We ran PET-OMat-S calculations in UPET 0.3.1 for 14 crystals that contain cadmium, and the table shows the resulting elastic constant C11, elastic constant C12 and density.

| crystal | structure | C11 (GPa) | C12 (GPa) | density (g/cm³) |
|---|---|---|---|---|
| CdSnO2 | P4/mmm | 153.92 | 88.90 | 7.2 |
| Mg4CdS5 | P3m1 | 80.69 | 45.33 | 2.6 |
| Cd2Co3Ni3C2 | P-4m2 | 317.07 | 130.29 | 8.8 |
| CdP2O6 | P-31m | 402.21 | 132.98 | 4.9 |
| CrCd2O4 | I4/mmm | 202.20 | 149.77 | 6.7 |
| Cd5Hg2S7 | R3m | 81.76 | 40.18 | 5.3 |
| Zn2CdTe3 | P6_3mc | 62.85 | 29.59 | 5.5 |
| MgCd | CsCl type | 34.77 | 42.92 | 5.2 |
| CrCd2FePt2 | R3m | 122.22 | 97.15 | 9.7 |
| LuCd2Pt | P4/mmm | 109.74 | 117.22 | 11.8 |
| InCd3 | Cu3Au type | 41.43 | 29.98 | 7.7 |
| Cd2TeS | P4/mmm | 86.98 | 38.17 | 6.4 |
| CdS | P6_3mc | 79.11 | 44.75 | 4.6 |
| CdCu2O3 | I-4m2 | 215.15 | 106.55 | 6.3 |

If you sort by elastic constant C11, CdP2O6 comes out on top with 402.21 GPa, while MgCd sits at the bottom with 34.77 GPa. There is a general trend in the table for the elastic constant C12 to be higher where the elastic constant C11 is higher. One exception is Cd2TeS. Its elastic constant C11 is higher than that of CdS (86.98 GPa against 79.11 GPa), yet its elastic constant C12 is lower (38.17 GPa against 44.75 GPa). Grouping the rows helps here: the crystals that contain oxygen, 4 in all, have a mean elastic constant C11 of 243.37 GPa, and the others have a mean of 101.66 GPa.